Calculated Debye temperature and c-axis phonon-limited electron mobility at 300 K of crystals that contain magnesium

The Debye temperature and c-axis phonon-limited electron mobility at 300 K of 7 crystals that contain magnesium in this table come from PBEsol calculations in Quantum ESPRESSO. For the mobility, the bands were fitted to HSE06 in VASP, and the electron–phonon couplings come from a GGA in Quantum ESPRESSO. The atomic mass column is taken from the chemical formula alone.

\begin{tabular}{lrrrr}
\hline
crystal & structure & mean atomic mass (u) & elastic Debye temperature (K) & c-axis phonon-limited electron mobility at 300 K (cm²/(V s)) \\
\hline
MgCdSe2 & P3m1 & 74 & 200.1 & 363 \\
MgCdSe2 & R-3m & 74 & 300.4 & 170 \\
MgZnSe2 & R-3m & 62 & 318.1 & 172 \\
MgZn2O3 & P3m1 & 34 & 432.5 & 213 \\
MgZnO2 & P-4m2 & 30 & 461.1 & 191 \\
CaMgO2 & R-3m & 24 & 727.9 & 189 \\
Mg3ZnO4 & P4/mmm & 25 & 773.8 & 228 \\
\hline
\end{tabular}

Where the Debye temperature is higher, the mean atomic mass is usually lower. Mg3ZnO4 does not fit this trend. Its Debye temperature is higher than that of CaMgO2 (773.8 K against 727.9 K), yet its mean atomic mass is higher (25 u against 24 u). Split by whether they contain selenium, the crystals give mean Debye temperature values of 272.9 K (3 crystals) and 598.8 K (the rest).